### Table of calculated defect formation energy and gap between filled and empty levels for point defects in crystals that contain antimony

Listed below are 13 point defects in crystals that contain antimony together with their defect formation energy and gap between filled and empty levels. Each value is the result of a PBE+D3(BJ) calculation performed in GPAW 26.7.0.

| crystal | crystal structure | defect | defect formation energy (eV) | gap between filled and empty levels (eV) |
|---|---|---|---|---|
| Bi3SbTe6 | R3m | Te vacancy (site 2 of 6), cell of 29 atoms | 1.95 | 0.341 |
| Sb2Te2Se | P1 | Te vacancy (site 2 of 4), cell of 29 atoms | 1.63 | 0.333 |
| Sb4Te3S3 | R3m | S-on-Te antisite (site 2 of 3), cell of 30 atoms | -0.25 | 0.286 |
| Bi3SbTe5S | Cm | O interstitial, cell of 31 atoms | -0.71 | 0.250 |
| BiSb3Te4Se2 | R3m | Te interstitial, cell of 31 atoms | 1.96 | 0.200 |
| Sb4Te5Se | R-3m | Te vacancy (site 1 of 3), cell of 29 atoms | 1.73 | 0.169 |
| BiSb3Te3S3 | Cm | S vacancy (next to 2 Bi), cell of 29 atoms | 1.44 | 0.150 |
| BiSb3Te5S | Cm | Te vacancy (site 1 of 5), cell of 29 atoms | 1.62 | 0.140 |
| Sb2TeSe2 | R3m | Sb interstitial, cell of 36 atoms | 2.53 | 0.000 |
| Bi2Sb2Te3Se3 | C2/m | Te-on-Bi antisite, cell of 30 atoms | 1.30 | 0.000 |
| Sb4Te3Se3 | Pm | Se-on-Sb antisite (next to 4 Se and 2 Te), cell of 40 atoms | 1.08 | 0.000 |
| ScSb3Te2Se4 | R3m | Sc interstitial, cell of 31 atoms | -0.82 | 0.000 |
| BiSbTe3 | Pmc2_1 | Bi vacancy (site 2 of 2), cell of 39 atoms | 1.88 | 0.000 |

The Te vacancy in Bi3SbTe6 and the Te interstitial in BiSb3Te4Se2 differ little in defect formation energy, with 1.95 eV and 1.96 eV respectively, but considerably in gap between filled and empty levels, with 0.341 eV and 0.200 eV. The defect formation energy and the gap between filled and empty levels do not appear to be related in any systematic way here. Energies are reported for neutral defects, taking the pure elements as the reservoirs for exchanged atoms.